# Calculated band gaps of crystals of space group Cmcm

For 10 crystals of space group Cmcm, the band gaps were calculated with r2SCAN+D4. The calculations were run in VASP 6.6.1, and the results are collected in the table below. Before these calculations, all structures were relaxed with r2SCAN. The mean atomic mass is determined by the formula and does not depend on the calculations.

```
crystal  band gap (eV)  mean atomic mass (u)
NaBF4             9.20                    18
MgSO4             6.60                    20
SrBeO2            4.14                    32
CdSO4             4.00                    35
Ca2AuN            0.00                    73
BaSi              0.00                    83
LaSi              0.00                    83
YbSi              0.00                   101
LuSi              0.00                   102
InI               1.52                   121
```

In general, the band gap falls as the mean atomic mass rises, though not in every case. The tendency does not hold for InI and Ca2AuN: InI has the higher mean atomic mass, 121 u against 73 u, but a larger band gap, 1.52 eV against 0.00 eV. Among the 4 entries that contain silicon, the mean band gap is 0.00 eV. Among the other entries, it is 4.24 eV.